In the table that follows, 12 crystals that contain tantalum are listed together with their formation energy, volume per atom and density, as calculated with PBE in VASP. The mean atomic mass is included for comparison. It is obtained from the formula rather than from the calculations.

```
crystal	structure	formation energy (eV/atom)	volume per atom (Å³)	density (g/cm³)	mean atomic mass (u)
TiTaW2	P4mm	-0.01	16.719	14.8	149
Ta2WN3	P-62m	-0.85	11.394	14.3	98
HfTaC	P3m1	-0.63	15.032	13.7	124
Hf2TaC3	P-3m1	-0.93	12.048	13.2	96
TiTa5C2N4	Cm	-0.90	11.686	12.2	86
YHf2Ta	Pmm2	0.22	23.078	11.3	157
HfTa2NbV2C4	Pm	-0.59	12.330	10.5	78
TaNb3C4	Cmmm	-0.63	11.255	9.4	63
Ta3NbP4	P3m1	-0.13	19.493	8.1	95
TaSbO5	C2/m	-2.05	14.130	6.4	55
TaNbAl6	C2/m	-0.38	15.966	5.7	54
TiTa2Al9	Fmmm	-0.35	15.942	5.7	54
```

The formation energy tends to be higher where the volume per atom is larger. An exception is provided by TaSbO5 and TaNb3C4. The volume per atom is larger for TaSbO5, at 14.130 Å³ compared with 11.255 Å³, yet the formation energy of TaSbO5 is lower, at -2.05 eV/atom compared with -0.63 eV/atom. A mean volume per atom of 12.470 Å³ is obtained for the 5 crystals that contain carbon, as compared with 16.675 Å³ for the others.